Consider the following 7 crystals of space group P-43m that contain nitrogen. Their lattice parameter a and density were calculated using VASP at the optB86b-vdW level, and the results are given in the table. Unlike the other columns, the mean atomic mass needs no calculation beyond the formula itself.

| crystal | mean atomic mass (u) | a (Å) | density (g/cm³) |
|---|---|---|---|
| In4PN3 | 67 | 5.2459 | 6.12 |
| In4As3N | 87 | 5.8557 | 5.77 |
| Ga4As3N | 65 | 5.4128 | 5.42 |
| Al4As3N | 43 | 5.3567 | 3.75 |
| Sc3AlN4 | 27 | 4.7516 | 3.37 |
| ScAl3N4 | 23 | 4.5136 | 3.29 |
| Al4PN3 | 23 | 4.6700 | 2.95 |

- Looking down the lattice parameter a column, the values run from 4.5136 Å for ScAl3N4 up to 5.8557 Å for In4As3N.
- As a general tendency, where the mean atomic mass is higher, the lattice parameter a is larger too.
- Compare In4PN3 with Ga4As3N: In4PN3 has the higher mean atomic mass, 67 u as against 65 u, and yet its lattice parameter a (5.2459 Å) is smaller than that of Ga4As3N (5.4128 Å).
- Going down the group, the lattice parameter a increases without a break: Al4As3N 5.3567 Å, Ga4As3N 5.4128 Å, In4As3N 5.8557 Å.
- Of the crystals listed, 3 contain arsenic. Their mean lattice parameter a is 5.5417 Å, against 4.7953 Å for the others.